## Values of work function and density of states near the Fermi level for films with (010) faces

Calculations with LDA, performed in VASP 6.6.1, provide the work function and density of states near the Fermi level of the 11 films with (010) faces shown below. For the relaxation of the structures, which was done first, PBEsol was used.

| crystal | crystal structure | film | work function (eV) | DOS within 0.2 eV of the Fermi level (states/eV per atom) |
|---|---|---|---|---|
| FeCoRu(010) | – | 8 Å, Ru at the surface | 5.390 | 1.470 |
| NiPdSi2(010) | Pmn2_1 | 10.7 Å | 4.946 | 0.339 |
| In2TlPb3(010) | – | 10 Å, Tl at the surface | 3.994 | 0.502 |
| VW(010) | Cmmm | 11.0 Å | 5.027 | 0.879 |
| TiNbMo2(010) | – | 9 Å, Nb at the surface | 4.931 | 0.964 |
| AuSe(010) | – | 8 Å, Au at the surface | 5.240 | 0.280 |
| Ta2Cr3Mo5(010) | – | 11 Å, Ta at the surface | 5.224 | 0.878 |
| ZrRuP(010) | Pnma | 7.7 Å | 4.397 | 0.716 |
| HfTiNb2C4(010) | C2/m | 7.9 Å | 4.058 | 0.328 |
| Al3CoRhRu(010) | Amm2 | 8.3 Å | 5.019 | 0.735 |
| ZrHfSi2(010) | Pmc2_1 | 5.2 Å | 4.195 | 1.028 |

Within this set, the work function does not follow the density of states near the Fermi level in any recognizable way. Among these crystals, FeCoRu(010) shows the largest work function (5.390 eV), while In2TlPb3(010) shows the smallest (3.994 eV).